# Crystals that contain nickel: density, volume per atom and formation energy

Calculated density, volume per atom and formation energy are given for 15 crystals that contain nickel. The calculations used HSE06 and were run in the unnamed code. Mean atomic masses in the table are derived from the formulae, not from the calculations.

```
crystal,mean atomic mass (u),density (g/cm³),volume per atom (Å³),formation energy (eV/atom)
NiN (zinc blende),36.35,6.2,9.706,0.860
NiC (Cmcm),35.35,7.2,8.113,0.613
Ni2BC (Amm2),35.05,7.4,7.894,0.195
GaNi4Sn2Sb (I4/mmm),82.96,8.2,16.879,0.060
NiCu7 (Fm-3m),62.94,8.9,11.723,0.028
InNi4Ge3 (Im-3m),70.94,8.9,13.169,-0.072
NbV5Ni2 (P-4m2),58.13,7.5,12.945,-0.082
Ni2Pt2W (C2/m),138.28,17.3,13.273,-0.192
InNiSn (half-Heusler),97.41,8.3,19.475,-0.236
NiB (Cmcm),34.75,7.4,7.831,-0.239
Ti5Ni3 (P4/mmm),51.93,6.1,14.229,-0.265
TiNi4Ge3 (Im-3m),62.57,8.3,12.447,-0.275
InNiCuPd (Pmmm),85.87,10.0,14.278,-0.304
Al2Ni3Cu (P4/mmm),48.93,7.1,11.520,-0.477
TiNiSi2 (Pmn2_1),40.68,5.3,12.766,-0.580
```

The density ranges from 5.3 g/cm³ for TiNiSi2 to 17.3 g/cm³ for Ni2Pt2W. The density and the mean atomic mass broadly rise together: a higher density usually comes with a higher mean atomic mass. A counterexample is Ni2BC against Ti5Ni3: its density is higher (7.4 g/cm³ against 6.1 g/cm³), but its mean atomic mass of 35.05 u is lower than the 51.93 u of Ti5Ni3. Ti5Ni3 is the less dense of the two although its atoms are heavier than those of Ni2BC. The reason is its larger volume per atom, 14.229 Å³ against 7.894 Å³. Since density is mean atomic mass divided by volume per atom, this accounts for the difference. A further exception is NiB. Its density is higher than that of TiNiSi2 (7.4 g/cm³ against 5.3 g/cm³), yet its mean atomic mass is lower (34.75 u against 40.68 u). The volume per atom of TiNiSi2 is 12.766 Å³, against 7.831 Å³ for NiB. This outweighs the heavier atoms of TiNiSi2, so TiNiSi2 is the less dense of the two, density being mean atomic mass over volume per atom.